We calculated the net spin moment per atom and volume per atom of 9 crystals of space group Imm2 with PBEsol in VASP. The results are collected in the table.

<table>
<tr><th>crystal</th><th>net moment per atom (μB)</th><th>volume per atom (Å³)</th></tr>
<tr><td>SrEuSiGe3</td><td>1.13</td><td>22.91</td></tr>
<tr><td>TiTaAl8Co2</td><td>0.06</td><td>14.27</td></tr>
<tr><td>CrReW2O12</td><td>0.03</td><td>13.44</td></tr>
<tr><td>HfIn2Cu2SnO8</td><td>0.02</td><td>12.74</td></tr>
<tr><td>FeCoPt</td><td>1.57</td><td>12.43</td></tr>
<tr><td>Ni3Pt</td><td>0.57</td><td>11.76</td></tr>
<tr><td>Mg2Co3O5</td><td>0.90</td><td>11.35</td></tr>
<tr><td>HfVN2</td><td>0.17</td><td>10.14</td></tr>
<tr><td>CrW2CN2</td><td>0.41</td><td>9.69</td></tr>
</table>

The volume per atom ranges from 9.69 Å³ for CrW2CN2 to 22.91 Å³ for SrEuSiGe3. Within this set, knowing the net spin moment per atom of a crystal says little about its volume per atom.